## Density of states near the Fermi level, distance to the site's neighbours and change in volume per atom across point defects in crystals that contain titanium

Each row holds one of 10 point defects in crystals that contain titanium, with its density of states near the Fermi level, distance to the site's neighbours and change in volume per atom as calculated by PBEsol in the unnamed plane-wave code.

| crystal | crystal structure | defect | DOS within 0.4 eV of the Fermi level (states/eV per atom) | mean distance to neighbours (Å) | change in volume (%) |
|---|---|---|---|---|---|
| TiNbCN | R3m | Hf-doped, cell of 28 atoms | 0.3 | 2.2013 | 1.7 |
| Ti2O3 | R-3c | Sn-doped, cell of 40 atoms | 0.5 | 2.2936 | 2.4 |
| TiFe4Si3 | P4/mmm | P-doped, cell of 32 atoms | 0.6 | 2.3396 | -0.2 |
| TiS | WC type | Cl-doped, cell of 54 atoms | 0.3 | 2.4835 | 0.1 |
| TiAlCu2 | Heusler | Zn-doped, cell of 32 atoms | 0.4 | 2.5781 | -0.4 |
| HfTiIr2Si4 | Pm | 12.5% Zn, +2% biaxial strain in the (001) plane | 0.5 | 2.6360 | 0.3 |
| Ti5Se4 | I4/m | Zr-doped, cell of 27 atoms | 0.7 | 2.7180 | 1.7 |
| Ti4Si3Ge | Fmmm | 16.7% As | 0.6 | 2.8278 | 2.7 |
| Ti2Sn | P6_3/mmc | 6.25% Sb | 0.9 | 2.8983 | -0.1 |
| Ti3Ta2Si3 | Ama2 | 12.5% Sc | 0.7 | 3.0392 | 0.9 |

- Hf-doped TiNbCN shows the smallest distance to the site's neighbours (2.2013 Å), while Ti3Ta2Si3 with 12.5% Sc shows the largest (3.0392 Å).
- As a rule, though not without exceptions, the distance to the site's neighbours is larger where the density of states near the Fermi level is higher.
- Sn-doped Ti2O3 breaks the pattern relative to Cl-doped TiS. Its density of states near the Fermi level is higher (0.5 states/eV per atom against 0.3 states/eV per atom), while its distance to the site's neighbours is smaller (2.2936 Å against 2.4835 Å).